## Calculated minimum direct gap, ionisation energy, surface energy and electron affinity of films that contain phosphorus

The table below lists the minimum direct gap, ionisation energy, surface energy and electron affinity of 11 films that contain phosphorus, all calculated with LDA in CP2K.

| crystal | crystal structure | film | minimum direct gap (eV) | ionisation energy (eV) | surface energy (J/m²) | electron affinity (eV) |
|---|---|---|---|---|---|---|
| BP(110) | zinc blende | 19.2 Å | 1.4 | 5.633 | 2.4 | 5.348 |
| Ga3As2P(010) | Imm2 | 5.9 Å | 0.8 | 5.204 | 0.9 | 4.985 |
| GaInSbP(11-20) | P3m1 | 6.3 Å | 0.6 | 5.049 | 0.4 | 4.860 |
| Al3AsP2(100) | Pmn2_1 | 9.9 Å | 1.1 | 5.670 | 1.0 | 4.785 |
| GaAlP2(100) | P-4m2 | 9.6 Å | 1.2 | 5.609 | 1.1 | 4.779 |
| Ga2AsP(11-20) | P3m1 | 5.9 Å | 1.3 | 5.556 | 0.8 | 4.739 |
| BiPO4(100) | Cmcm | 10.5 Å | 3.1 | 7.708 | 0.6 | 4.721 |
| In3As2P(100) | C2 | 12.6 Å | 0.7 | 5.054 | 0.7 | 4.361 |
| Ga2SbP(11-20) | P3m1 | 8.1 Å | 1.3 | 5.092 | 0.5 | 4.068 |
| In2AsP(11-20) | P3m1 | 4.2 Å | 1.8 | 5.564 | 0.6 | 3.780 |
| YPO4(110) | I4_1/amd | 4.9 Å | 4.4 | 7.653 | 1.2 | 3.240 |

- With 7.708 eV, BiPO4(100) shows the highest ionisation energy of the set, whereas GaInSbP(11-20), at 5.049 eV, shows the lowest ionisation energy.
- On the whole, a larger minimum direct gap goes with a higher ionisation energy in this table.
- Against this trend, In2AsP(11-20) has a larger minimum direct gap than Al3AsP2(100) (1.8 eV and 1.1 eV), but an ionisation energy that is lower, 5.564 eV as opposed to 5.670 eV.
- Taken on their own, the 5 crystals that contain gallium give a mean ionisation energy of 5.302 eV, against 6.214 eV for the rest.